Elastic constant C13, Young's modulus and elastic constant C44 for a set of crystals that contain selenium

Here you find 12 crystals that contain selenium. For each of them, the elastic constant C13, Young's modulus and elastic constant C44 were calculated with PET-OMAD-S in UPET, and the table shows the results.

| crystal | structure | C13 (GPa) | Young's modulus (GPa) | C44 (GPa) |
|---|---|---|---|---|
| Hf2Si2SeS | P4mm | 83.5 | 198 | 83.95 |
| Zn2SeS | P4/mmm | 55.9 | 110 | 41.42 |
| MgZnSe2 | P4/mmm | 40.3 | 99 | 35.71 |
| Zn2SeS | P-4m2 | 56.4 | 80 | 41.90 |
| Mg7Te6Se | R-3m | 32.2 | 77 | 35.12 |
| HgPtTeSe | P4/mmm | 55.1 | 70 | 12.18 |
| GeSe | R3m | 29.3 | 65 | 39.73 |
| Zn6Te5Se | P-4m2 | 40.3 | 61 | 31.38 |
| Ge2Sn2TeSe3 | P4/mmm | 6.8 | 61 | 10.73 |
| ZnPb3Se2S2 | I4/mmm | 23.2 | 58 | 11.41 |
| AgSbTeSe | R3m | 50.8 | 55 | 26.40 |
| KCu2Se2 | I4/mmm | 28.3 | 43 | 16.92 |

On the whole, the Young's modulus rises with the elastic constant C44: where the elastic constant C44 is higher, the Young's modulus is mostly higher too. One exception is KCu2Se2, whose elastic constant C44 of 16.92 GPa is higher than the 10.73 GPa of Ge2Sn2TeSe3, whilst its Young's modulus, 43 GPa, is lower than 61 GPa. Likewise, Zn6Te5Se has a higher elastic constant C44 than HgPtTeSe (31.38 GPa and 12.18 GPa), although the Young's modulus of Zn6Te5Se, 61 GPa, is lower than the 70 GPa found for HgPtTeSe. Among the crystals in the table, 4 contain sulfur. Their mean Young's modulus is 112 GPa, compared with 66 GPa for all others.

Whether all of these crystals can be made is not something these calculations can show. Some exist only as computed structures.